The table below covers 10 crystals with the rock-salt structure. Its columns give the maximum zone-centre phonon frequency without LO shift and Young's modulus. None of these values was measured. They come from PET-OMat-S calculations in UPET 0.3.1. Mean atomic mass comes straight from the chemical formula, not from the calculations.

```
crystal  max. phonon at Γ, no LO shift (cm⁻¹)  Young's modulus (GPa)  mean atomic mass (u)
TiN                                    486.57                    389                 30.94
VN                                     350.21                    378                 32.47
YS                                     281.92                     75                 60.48
InN                                    256.81                    226                 64.41
LaS                                    251.34                     82                 85.48
HfN                                    474.82                    344                 96.25
YSb                                    152.37                     80                105.33
LaSb                                   108.25                     67                130.34
PbSb                                    64.29                     20                164.48
LuBi                                   100.82                     66                191.97
```

Crystals with a higher Young's modulus tend to have a higher maximum zone-centre phonon frequency without LO shift as well. The tendency does not always hold. For LaS the Young's modulus is 82 GPa, for YS it is 75 GPa. The maximum zone-centre phonon frequency without LO shift of LaS is 251.34 cm⁻¹, which is lower than the 281.92 cm⁻¹ of YS. TiN has the highest Young's modulus in the table, at 389 GPa. PbSb has the lowest Young's modulus, at 20 GPa.